For 15 point defects in crystals that contain iron, the change in volume per atom and distance to the site's neighbours were computed with r2SCAN, using GPAW. The results are given in the table.

```
crystal     crystal structure                      defect  change in volume (%)  mean distance to neighbours (Å)
CaMgFeH6                F-43m  In-doped, cell of 36 atoms                  7.86                           1.9032
NbFeP            half-Heusler                      25% Te                  5.98                           2.4946
AlFe3              Cu3Au type                    16.7% Pd                  4.72                           2.6284
Fe9Co7                  Pm-3m                    11.1% Ru                  2.34                           2.5143
LiFeP                  P4/nmm                      25% Cd                  2.33                           2.7944
Ba2NbFeO6              P4/mmm                     16.7% F                  2.13                           2.0692
FeSi                    P2_13                    12.5% Co                  1.71                           2.5427
Fe6CoNi2Pd               P4mm                    16.7% Ga                  1.69                           2.7833
GaFe3              Cu3Au type  Cd-doped, cell of 32 atoms                  1.61                           2.6524
Fe                        bcc                    12.5% Zn                  1.12                           2.4960
Zr2Fe                  I4/mcm                    12.5% Mn                  0.16                           2.7411
BaAl9Fe2               P6/mmm  Ni-doped, cell of 24 atoms                 -0.34                           2.4802
FeB4                     Pnnm                     12.5% C                 -1.15                           1.9161
NbFeSb           half-Heusler  Se-doped, cell of 24 atoms                 -1.30                           2.4921
ZrInFeCo                F-43m                      25% Ta                 -1.49                           2.6169
```

Knowing the change in volume per atom of a crystal in this table tells you little about its distance to the site's neighbours. LiFeP with 25% Cd has the largest distance to the site's neighbours in the table (2.7944 Å), and In-doped CaMgFeH6 the smallest (1.9032 Å).